Indium-doped crystals: change in volume per atom and distance to the site's neighbours

For 10 indium-doped crystals, the table gives change in volume per atom and distance to the site's neighbours. The values come from PET-OMat-S calculations that I run in UPET 0.3.1.

| crystal | crystal structure | defect | change in volume (%) | mean distance to neighbours (Å) |
|---|---|---|---|---|
| TiRuO4 | Cmmm | In-doped, cell of 24 atoms | 3.2 | 2.16 |
| Mg4ZnO5 | R-3m | In-doped, cell of 40 atoms | 3.1 | 2.25 |
| FeCo2Si | Heusler | In-doped, cell of 32 atoms | 2.6 | 2.57 |
| MnGeO3 | R-3 | In-doped, cell of 40 atoms | 1.9 | 2.16 |
| Si5Ge | P-3m1 | In-doped, cell of 48 atoms | 1.1 | 2.53 |
| Nb3Al | Pm-3n | In-doped, cell of 32 atoms | 0.9 | 3.00 |
| Zn2CdSe3 | P3m1 | In-doped, cell of 36 atoms | 0.7 | 2.65 |
| Mg3Sb2 | P-3m1 | In-doped, −1.5% biaxial strain in the (0001) plane, cell of 45 atoms | 0.6 | 3.13 |
| Cd3TeSeS | P3m1 | In-doped, cell of 36 atoms | 0.6 | 2.70 |
| Ge3Sn | P-3m1 | In-doped, cell of 32 atoms | -0.1 | 2.67 |

The mean distance to the site's neighbours is 2.19 Å among the crystals that contain oxygen (there are 3) and 2.75 Å among the others. Crystals with a larger change in volume per atom mostly have a smaller distance to the site's neighbours, though not without exception. Compare In-doped Nb3Al with In-doped Ge3Sn. The change in volume per atom is 0.9 % for In-doped Nb3Al and -0.1 % for In-doped Ge3Sn. The distance to the site's neighbours is 3.00 Å and 2.67 Å. So In-doped Nb3Al has the larger change in volume per atom and yet the larger distance to the site's neighbours.